Summary of mean nearest-neighbour distance, surface energy, work function and density of states near the Fermi level for films with (110) faces

The table below gives the calculated mean nearest-neighbour distance, surface energy, work function and density of states near the Fermi level of 11 films with (110) faces, obtained with PBE in VASP.

| crystal | crystal structure | film | mean nearest-neighbour distance (Å) | surface energy (J/m²) | work function (eV) | DOS within 0.2 eV of the Fermi level (states/eV per atom) |
|---|---|---|---|---|---|---|
| MnCo2Pd(110) | P4mm | 5.8 Å | 2.46 | 1.84 | 4.548 | 1.0 |
| CoNi2Cu(110) | P4mm | 3.5 Å | 2.39 | 2.03 | 4.795 | 1.5 |
| LaAlGe(110) | I4_1md | 6.2 Å | 2.70 | 0.93 | 3.462 | 0.4 |
| Fe2CoNi(110) | P4/mmm | 5.4 Å | 2.46 | 2.33 | 4.629 | 1.1 |
| AlFeCo2(110) | P4/mmm | 6.1 Å | 2.42 | 2.16 | 4.755 | 0.7 |
| TaW(110) | CsCl type | 9.2 Å | 2.75 | 2.83 | 4.746 | 0.8 |
| MoN(110) | I4/mmm | 8.0 Å | 2.01 | 1.61 | 3.807 | 0.5 |
| Al2CoPtRu2(110) | P4mm | 4.1 Å | 2.44 | 1.88 | 4.854 | 1.1 |
| FeRh(110) | CsCl type | 12.8 Å | 2.57 | 1.90 | 4.757 | 0.9 |
| AlPt(110) | P4/mmm | 11.4 Å | 2.61 | 0.84 | 4.705 | 0.3 |
| MnNi2Si(110) | Heusler | 4.0 Å | 2.40 | 1.46 | 4.332 | 0.6 |

Of these crystals, TaW(110) has the highest surface energy, at 2.83 J/m², whilst AlPt(110) has the lowest surface energy, at 0.84 J/m². In most cases a crystal with a higher surface energy also has a higher density of states near the Fermi level. Not every pair fits. TaW(110) has a surface energy of 2.83 J/m² and Al2CoPtRu2(110) one of 1.88 J/m², yet the density of states near the Fermi level of TaW(110) (0.8 states/eV per atom) is lower than that of Al2CoPtRu2(110) (1.1 states/eV per atom).